Volumes per atom for crystals of space group R3m

We calculated the volumes per atom of 14 crystals of space group R3m at the PBE level with GPAW 26.7.0. The values are listed in the table below. The mean atomic mass requires no calculation, being determined by the composition of each crystal.

```
crystal     mean atomic mass (u)  volume per atom (Å³)
TiGe2N4                       36                 10.64
Si3SnC4                       31                 11.93
BaSrHf6O12                    74                 13.44
CrAgSe2                       79                 21.43
Y2Pt2SbAs                    127                 23.10
In2Ag                        113                 23.52
LaCuNCl                       63                 23.54
MgRuSb2                       92                 25.11
Al2BiAs                       84                 28.12
SiGeSn2                       85                 28.99
HgGeBiAs                     139                 31.69
SiSn3                         96                 32.05
MgHgTeSe                     108                 32.29
CdPbSe2                      119                 34.63
```

In most cases, a crystal whose mean atomic mass is higher also has a volume per atom that is larger. Y2Pt2SbAs and SiGeSn2 depart from this trend: Y2Pt2SbAs has the higher mean atomic mass (127 u against 85 u), yet its volume per atom is smaller (23.10 Å³ against 28.99 Å³). CdPbSe2 shows the largest volume per atom of all entries, 34.63 Å³. At the other end of the range lies TiGe2N4, with 10.64 Å³. The calculations say nothing about whether all of these crystals can be made. Some of them have so far been described only on paper.